The table lists the defect formation energy, outward shift of the neighbours and maximum shift of a host atom of 9 germanium vacancies. All values were calculated with PET-OMat-S in UPET.

| crystal | crystal structure | defect | defect formation energy (eV) | mean outward shift of neighbours (Å) | max. shift of a host atom (Å) |
|---|---|---|---|---|---|
| Si2GeC | P3m1 | Ge vacancy (site 1 of 2), cell of 31 atoms | -1.60 | -0.6 | 1.847 |
| ZnCdGeSnO6 | R3 | Ge vacancy, cell of 39 atoms | 9.07 | 0.6 | 0.946 |
| Si4Ge | R3m | Ge vacancy (site 2 of 2), cell of 29 atoms | 3.47 | -0.4 | 0.596 |
| Si6GeSn | P-42m | Ge vacancy, cell of 31 atoms | 2.58 | -0.3 | 0.542 |
| GeO2 | I4_1/amd | Ge vacancy, cell of 29 atoms | 10.61 | 0.2 | 0.377 |
| Si2GeC3 | P3m1 | Ge vacancy, cell of 23 atoms | 6.05 | 0.1 | 0.154 |
| Ti2SiGe | Pmmm | Ge vacancy, cell of 31 atoms | 2.00 | 0.0 | 0.109 |
| BaAlGe | P-6m2 | Ge vacancy, cell of 23 atoms | 2.25 | -0.1 | 0.092 |
| Ni6SiGe | P4/mmm | Ge vacancy, cell of 31 atoms | 2.88 | 0.0 | 0.043 |

- The Ge vacancy in ZnCdGeSnO6 has the largest outward shift of the neighbours in the table, 0.6 Å. The Ge vacancy in Si2GeC has the smallest outward shift of the neighbours, -0.6 Å.
- As a rule, the outward shift of the neighbours is larger where the defect formation energy is higher. The rule is not strict.
- Compare the Ge vacancy in Si4Ge and the Ge vacancy in Ti2SiGe. The defect formation energy of the Ge vacancy in Si4Ge is higher: 3.47 eV against 2.00 eV. But its outward shift of the neighbours is smaller: -0.4 Å against 0.0 Å.
- Of the crystals listed, 6 contain silicon. Mean outward shift of the neighbours: -0.2 Å. Mean for the remainder: 0.2 Å.